Calculated values of the densities are given below for 20 crystals that contain nitrogen. They were obtained with PBE, using VASP 6.6.1. No calculation enters the mean atomic mass, which is fixed by the formula of each crystal.

| crystal | structure | mean atomic mass (u) | density (g/cm³) |
|---|---|---|---|
| Zr2NbN3 | P4/mmm | 53 | 5.09 |
| HfTa2N4 | P-3m1 | 85 | 10.91 |
| AlGa2N3 | P-3m1 | 35 | 6.20 |
| Mg2Ge2N | P-3m1 | 42 | 4.25 |
| Ni2N | rutile | 44 | 7.40 |
| Mg4Ge3N | P-3m1 | 41 | 3.85 |
| Y3AlN4 | P-43m | 44 | 4.49 |
| ScTaN | P-3m1 | 80 | 9.35 |
| Si7N | R-3m | 26 | 2.41 |
| GeN | rock salt | 43 | 6.36 |
| Ge4N | P4/mmm | 61 | 5.67 |
| GeN | WC type | 43 | 6.38 |
| Lu2SiNF2 | P-4m2 | 72 | 8.71 |
| HfPd2N4 | spinel | 64 | 8.85 |
| Al3RuN | P4mm | 39 | 4.62 |
| Ga2N | antifluorite | 51 | 5.55 |
| AlGa3N2 | P3m1 | 44 | 5.22 |
| Na3LaN2 | P-4m2 | 39 | 3.32 |
| B4As3N | I-42m | 35 | 5.07 |
| Ca3Si2N | P4mm | 32 | 1.79 |

The mean atomic mass tends to be higher where the density is higher. Comparison of AlGa2N3 with Y3AlN4 shows a departure from this pattern. The density of AlGa2N3 is higher (6.20 g/cm³ compared with 4.49 g/cm³), whereas its mean atomic mass is lower (35 u compared with 44 u). That Y3AlN4 is less dense than AlGa2N3, although its atoms are heavier, is due to the greater room they occupy. Each atom in Y3AlN4 takes up 16.2 Å³ on average, as against 9.3 Å³ in AlGa2N3. The highest density in the table is found for HfTa2N4 (10.91 g/cm³), and the lowest density for Ca3Si2N (1.79 g/cm³).